## Computed lattice parameter a and density across crystals of space group I-4m2 that contain tellurium

Below are 12 crystals of space group I-4m2 that contain tellurium with their lattice parameter a and density, as calculated using Quantum ESPRESSO with PBEsol.

\begin{tabular}{lrr}
\hline
crystal & a (Å) & density (g/cm³) \\
\hline
GeBiAsTe4 & 5.967 & 7.0 \\
Al2CuAsTe2 & 4.150 & 4.9 \\
MgHg2Te3 & 4.620 & 6.5 \\
Zn5TeSe2S2 & 3.980 & 5.1 \\
MgZn4Te3Se2 & 4.226 & 5.2 \\
GeSb2Te4 & 6.017 & 6.4 \\
ZnCd2Te2Se & 4.393 & 5.7 \\
Y2TeSe2 & 4.327 & 4.7 \\
MgHg4Te5 & 4.618 & 7.1 \\
GeBiSbTe4 & 6.080 & 6.9 \\
Mg5Te3Se2 & 4.423 & 3.6 \\
MgCd2Te3 & 4.596 & 5.1 \\
\hline
\end{tabular}

At the top of the density range sits MgHg4Te5 with 7.1 g/cm³. At the bottom is Mg5Te3Se2 with 3.6 g/cm³. Crystals with a larger lattice parameter a mostly have a higher density as well, though not in every case. Against the tendency, Mg5Te3Se2 shows a larger lattice parameter a than Zn5TeSe2S2 (4.423 Å vs. 3.980 Å), while its density is lower (3.6 g/cm³ vs. 5.1 g/cm³).